# Calculated band gap and lattice thermal conductivity at 300 K for crystals that contain arsenic

Here we compare 10 crystals that contain arsenic. We calculate their band gap and lattice thermal conductivity at 300 K with r2SCAN, using the unnamed plane-wave code.

\begin{tabular}{lrr}
\hline
crystal & band gap (eV) & lattice thermal conductivity at 300 K (W/(m K)) \\
\hline
In4Sb3As (Amm2) & 0.00 & 11.36 \\
Al2Ga4As3P3 (P3m1) & 1.44 & 40.58 \\
Ga5SbAsP3 (R3m) & 0.17 & 22.55 \\
IrAs2 (P2\_1/c) & 0.90 & 29.42 \\
Al5SbAs4 (Imm2) & 1.24 & 46.60 \\
GaAl3As4 (P-43m) & 1.52 & 47.07 \\
Cu2AgAsSe4 (I-42m) & 0.00 & 1.17 \\
Al4SbAsP2 (I-42m) & 1.25 & 39.40 \\
Al2In2SbAs3 (Amm2) & 0.32 & 17.85 \\
Ga4SbAs3 (Amm2) & 0.15 & 25.30 \\
\hline
\end{tabular}

The lattice thermal conductivity at 300 K and the band gap mostly go up together in this table. The tendency fails for Ga4SbAs3 against Al2In2SbAs3: the lattice thermal conductivity at 300 K of Ga4SbAs3 is higher (25.30 W/(m K) versus 17.85 W/(m K)), and still its band gap is smaller (0.15 eV versus 0.32 eV). If we take the 5 crystals that contain aluminium, their band gap averages 1.15 eV. The rest average 0.24 eV.